# Calculated elastic constant C44, bulk modulus and transverse speed of sound of crystals of three elements

Here are the elastic constant C44, bulk modulus and transverse speed of sound I calculated for 11 crystals of three elements, using PET-OMat-S+D3(BJ) as implemented in UPET 0.3.1.

```
crystal                    C44 (GPa)  bulk modulus (GPa)  transverse speed of sound (km/s)
GaAuTe2 (I-42d)                 26.0                52.6                             1.630
Mg4Te3Se (P3m1)                  9.2                39.2                             1.704
Zn3HgSe4 (P3m1)                 19.6                57.1                             1.897
In8As7P (R3)                    26.0                54.5                             2.055
Sr3SbCl3 (Pm-3m)                12.0                29.4                             2.369
NbRuSb (half-Heusler)           65.5               188.4                             2.712
Ru4SiGe3 (R3)                   71.0               191.1                             2.931
GaIn2N3 (I-4m2)                 88.5               139.6                             3.116
GaInN2 (P3m1)                   65.1               143.3                             3.438
Al6TeO12 (R-3)                 145.7               218.8                             4.995
CaLiH3 (cubic perovskite)       58.2                51.9                             5.725
```

The highest transverse speed of sound belongs to CaLiH3 and the lowest transverse speed of sound belongs to GaAuTe2, with values of 5.725 km/s and 1.630 km/s. The elastic constant C44 and the transverse speed of sound broadly go together here, so that a higher elastic constant C44 usually comes with a higher transverse speed of sound. Ru4SiGe3 and CaLiH3 go against the trend. With an elastic constant C44 of 71.0 GPa, Ru4SiGe3 lies above CaLiH3 at 58.2 GPa, while its transverse speed of sound is lower, at 2.931 km/s against 5.725 km/s.